### Density of states near the Fermi level, Fermi velocity and minimum optical phonon frequency of crystals of space group Cmcm

The table below lists density of states near the Fermi level, Fermi velocity and minimum optical phonon frequency for 6 crystals of space group Cmcm. All values are calculated, using PBEsol in SIESTA 5.4.2.

\begin{tabular}{lrrr}
\hline
crystal & DOS within 0.2 eV of the Fermi level (states/eV per atom) & mean Fermi velocity (×10⁵ m/s) & min. optical phonon at Γ (cm⁻¹) \\
\hline
MgAg & 0.3 & 11.8 & 32.5 \\
MoB & 0.4 & 5.9 & 205.4 \\
VB & 0.3 & 4.0 & 293.7 \\
BaSi & 0.3 & 3.5 & 75.4 \\
YAg & 0.9 & 3.2 & 91.5 \\
VGa & 0.6 & 2.9 & 44.9 \\
\hline
\end{tabular}

Sorting by density of states near the Fermi level doesn't put the minimum optical phonon frequencies in any clear order. For minimum optical phonon frequency, VB is at the top with 293.7 cm⁻¹. MgAg is at the bottom with 32.5 cm⁻¹.